This table collects the calculated Debye temperature, mean nearest-neighbour distance and formation energy of 7 crystals that contain niobium. All values come from HSE06 calculations carried out in the unnamed plane-wave code.

| crystal | elastic Debye temperature (K) | mean nearest-neighbour distance (Å) | formation energy (eV/atom) |
|---|---|---|---|
| NbAu3 (P4/mmm) | 217 | 2.8880 | -0.088 |
| NbAl5Pt2 (I4/mmm) | 387 | 2.5845 | -0.750 |
| HfNb3CN3 (Pm-3m) | 629 | 2.2173 | -1.136 |
| NbRuMo2 (F-43m) | 446 | 2.7149 | -0.070 |
| NbRuMo2 (P4/mmm) | 415 | 2.7152 | 0.047 |
| Nb2Al3Pt (P6_3/mmc) | 490 | 2.6144 | -0.809 |
| TaNb (R-3m) | 292 | 2.8248 | 0.055 |

- Of the crystals listed, HfNb3CN3 has the highest Debye temperature (629 K) and NbAu3 the lowest Debye temperature (217 K).
- There is a general tendency for a higher Debye temperature to be accompanied by a smaller mean nearest-neighbour distance.
- Compare NbRuMo2 (F-43m) with NbAl5Pt2: the Debye temperature is 446 K for NbRuMo2 (F-43m) and 387 K for NbAl5Pt2, so higher for NbRuMo2 (F-43m), whereas the mean nearest-neighbour distance of NbRuMo2 (F-43m), 2.7149 Å, is larger than that of NbAl5Pt2, 2.5845 Å.